Crystals that contain germanium and their volume per atom and formation energy

The table below lists volume per atom and formation energy for 13 crystals that contain germanium. All values were calculated with rev-vdW-DF2 in Quantum ESPRESSO.

```
crystal,volume per atom (Å³),formation energy (eV/atom)
Sc2Ge2Te5 (R3m),28.8,-0.706
GePb3Se4 (I4/mmm),27.7,-0.464
In3GeSbSe7 (P3m1),25.4,-0.399
Ge2BiSbS5 (P3m1),22.9,-0.381
Ge4TeSeS2 (Pc),23.6,-0.251
Ga4GeTe7 (P-3m1),26.6,-0.159
GeBiTe3 (P-31m),34.0,-0.151
Al2GeTe4 (R-3m),27.6,-0.091
HgGeSb2Te5 (P3m1),30.2,-0.089
Ge2SbPTe5 (P3m1),28.1,-0.025
GeTeSe (P3m1),24.6,-0.025
GeAs2Te2S2 (R3m),23.8,-0.005
NbSi4Ge4C (R3m),19.5,0.338
```

The formation energy of NbSi4Ge4C is the highest here, 0.338 eV/atom. The formation energy of Sc2Ge2Te5 is the lowest, -0.706 eV/atom. Formation energy and volume per atom don't seem to be related here in any clear way.